For 9 crystals of four elements, effective hole mass and effective electron mass were computed with PBEsol, using SIESTA 5.4.2, and are collected below. Before these calculations, all crystal structures had been relaxed with PBE. The mean atomic mass follows from the formula alone and is not an output of the runs.

```
crystal	hole mass (mₑ)	electron mass (mₑ)	mean atomic mass (u)
LuScSi2O7 (C2)	2.95	2.10	35
Zr6HfGeO16 (C2)	2.13	1.57	44
AlGaIn2O6 (R3)	1.69	0.21	42
AlInB4N6 (Cm)	1.18	0.52	22
YTlSeO (Pmm2)	0.52	0.44	97
Ga2B3P2N3 (Cm)	0.36	0.39	28
ZnBeCd2Se4 (Pm)	0.27	0.10	77
AlGa2InP4 (Cm)	0.26	0.22	51
AlIn5As3P3 (Cm)	0.07	0.03	77
```

At the top of the range sits LuScSi2O7, with an effective electron mass of 2.10 mₑ. AlIn5As3P3 is at the bottom with 0.03 mₑ. As a rule, though with exceptions, the effective electron mass is larger in crystals whose effective hole mass is larger. Not every pair follows the tendency. The effective hole mass of AlGaIn2O6 is larger than that of YTlSeO (1.69 mₑ versus 0.52 mₑ), while its effective electron mass of 0.21 mₑ is smaller than the 0.44 mₑ of YTlSeO. Those that contain oxygen, 4 in number, average an effective electron mass of 1.08 mₑ. For the other crystals the mean is 0.25 mₑ.